Films with (100) faces that contain gold and their mean nearest-neighbour distance, work function and net spin moment per atom

Listed here are 6 films with (100) faces that contain gold together with their mean nearest-neighbour distance, work function and net spin moment per atom, each value having been calculated at the PBEsol level in VASP.

```
crystal        crystal structure                     film  mean nearest-neighbour distance (Å)  work function (eV)  net moment per atom (μB)
PrAl2Au2(100)             P4/nmm                    4.4 Å                               2.6151                3.82                      0.52
CeAuSb2(100)              P4/nmm                    8.8 Å                               2.9099                3.97                      0.16
NdAu2Si2(100)             I4/mmm                    4.3 Å                               2.6077                4.17                      0.69
TiAu2(100)                I4/mmm                    5.1 Å                               2.6882                4.33                      0.23
InCo2Au(100)                   –   7 Å, Co at the surface                               2.5406                4.61                      0.83
Ni3AuPd2(100)                  –  13 Å, Au at the surface                               2.5085                5.34                      0.45
```

The net spin moment per atom ranges from 0.16 μB for CeAuSb2(100) to 0.83 μB for InCo2Au(100). As a rule, those crystals whose mean nearest-neighbour distance is larger have a net spin moment per atom that is smaller. An exception is NdAu2Si2(100) compared with Ni3AuPd2(100). Its mean nearest-neighbour distance is larger: 2.6077 Å versus 2.5085 Å. Its net spin moment per atom is larger: 0.69 μB versus 0.45 μB.